Computed change in volume per atom and substitution energy of tantalum-doped crystals that contain germanium

This table gives computed change in volume per atom and substitution energy for 7 tantalum-doped crystals that contain germanium. The calculations used PBEsol as implemented in VASP 6.6.1.

```
crystal,crystal structure,defect,change in volume (%),substitution energy (eV)
Zr2SiGeO8,I-4,"Ta-doped, cell of 24 atoms",-1.204,3.42
GeSn,R-3m,"Ta-doped, cell of 28 atoms",-0.732,3.19
ZrPtGe,half-Heusler,"Ta-doped, cell of 24 atoms",-0.678,2.32
Zr3GeO8,I-42m,"Ta-doped, cell of 24 atoms",-0.643,3.33
Hf2GeSnO8,Immm,"Ta-doped, cell of 36 atoms",0.181,2.52
Ti5Ge3,P6_3/mcm,"Ta-doped, cell of 32 atoms",0.532,0.61
MoSiGe,I4mm,"Ta-doped, cell of 27 atoms",0.885,0.22
```

Ta-doped MoSiGe has the largest change in volume per atom in the table, at 0.885 %. Ta-doped Zr2SiGeO8 has the smallest, at -1.204 %. A larger change in volume per atom usually goes with a lower substitution energy in this set. Compare Ta-doped Zr3GeO8 with Ta-doped GeSn. The change in volume per atom is larger for Ta-doped Zr3GeO8 (-0.643 % against -0.732 %). The substitution energy is higher for Ta-doped Zr3GeO8 (3.33 eV against 3.19 eV). Averaged over the 3 crystals that contain zirconium, the change in volume per atom is -0.842 %. The other crystals give a mean of 0.217 %. All defects are neutral, and their energies are given for exchange of atoms with the pure elements.